### Results for crystals of space group Pmm2: minimum optical phonon frequency, band gap, volume per atom and maximum zone-centre phonon frequency without LO shift

Calculations with LDA in VASP 6.6.1 provided the minimum optical phonon frequency, band gap, volume per atom and maximum zone-centre phonon frequency without LO shift of 10 crystals of space group Pmm2, which are listed in the table below.

| crystal | min. optical phonon at Γ (cm⁻¹) | band gap (eV) | volume per atom (Å³) | max. phonon at Γ, no LO shift (cm⁻¹) |
|---|---|---|---|---|
| TiTaSi2 | 112.56 | 0.000 | 14.80 | 428.2 |
| Al2B2PN3 | 86.84 | 0.000 | 9.33 | 941.9 |
| SiGe | 77.03 | 0.285 | 20.90 | 475.7 |
| MgZn2CdO4 | 70.07 | 0.766 | 12.37 | 571.5 |
| BeCdTeSe | 65.80 | 1.006 | 24.15 | 470.9 |
| Al6Sb2As3P | 49.61 | 0.755 | 24.03 | 408.6 |
| BaZr2PbO6 | 46.96 | 3.330 | 14.29 | 729.4 |
| CaZr2PbO6 | 32.74 | 3.267 | 13.86 | 774.5 |
| SnPbTeS | −33.18 | 0.000 | 29.15 | 173.8 |
| ZnPbTeSe | −77.39 | 0.000 | 28.04 | 216.7 |

The table shows a tendency for the volume per atom to be smaller in crystals whose maximum zone-centre phonon frequency without LO shift is higher. One counterexample is SiGe, whose maximum zone-centre phonon frequency without LO shift of 475.7 cm⁻¹ is higher than that of TiTaSi2 (428.2 cm⁻¹). Its volume per atom of 20.90 Å³ is nevertheless larger than the 14.80 Å³ found for TiTaSi2. The maximum zone-centre phonon frequency without LO shift ranges from 173.8 cm⁻¹ for SnPbTeS to 941.9 cm⁻¹ for Al2B2PN3. LDA usually gives band gaps smaller than those measured. The table reports imaginary frequencies with a negative sign. Where one appears, the structure is unstable in its present form.